**Crystals that contain niobium: mean nearest-neighbour distance, density, formation energy and shear modulus**

For this report, 10 crystals that contain niobium were studied. Their mean nearest-neighbour distance, density, formation energy and shear modulus, as calculated with PET-OMAD-S in UPET, are shown in the table.

| crystal | structure | mean nearest-neighbour distance (Å) | density (g/cm³) | formation energy (eV/atom) | shear modulus (GPa) |
|---|---|---|---|---|---|
| NbW2Si6 | Fmmm | 2.6159 | 8.5 | −0.485 | 148.02 |
| ZrTaNbSi6 | P2 | 2.5846 | 6.6 | −0.621 | 108.26 |
| Nb6As5P | C2 | 2.5689 | 7.9 | −0.797 | 77.95 |
| YNbSi4 | Amm2 | 2.5610 | 4.9 | −0.586 | 80.68 |
| Sc2NbVSi4 | Pm | 2.5017 | 4.6 | −0.726 | 83.45 |
| Nb2Cd3SbP3 | R3m | 2.4892 | 6.0 | −0.016 | 22.81 |
| TiNbAlC | P3m1 | 2.3079 | 5.4 | −0.680 | 105.89 |
| Ta3NbC4 | Pmmm | 2.2111 | 12.9 | −0.676 | 149.34 |
| TaNbN2 | Pc | 2.2045 | 11.7 | −1.294 | 194.12 |
| NbAlC2 | P6_3mc | 2.0212 | 4.6 | 0.122 | 51.13 |

The density and the shear modulus seem to follow each other: in most cases, a crystal with a higher density also has a higher shear modulus. An exception is Nb2Cd3SbP3: its density is higher than that of Sc2NbVSi4 (6.0 g/cm³ against 4.6 g/cm³), yet its shear modulus is lower (22.81 GPa against 83.45 GPa). Of the crystals in the table, TaNbN2 has the highest shear modulus, at 194.12 GPa, and Nb2Cd3SbP3 has the lowest shear modulus, at 22.81 GPa. The 3 crystals that contain tantalum have a mean shear modulus of 150.57 GPa, while the others have a mean shear modulus of 81.42 GPa.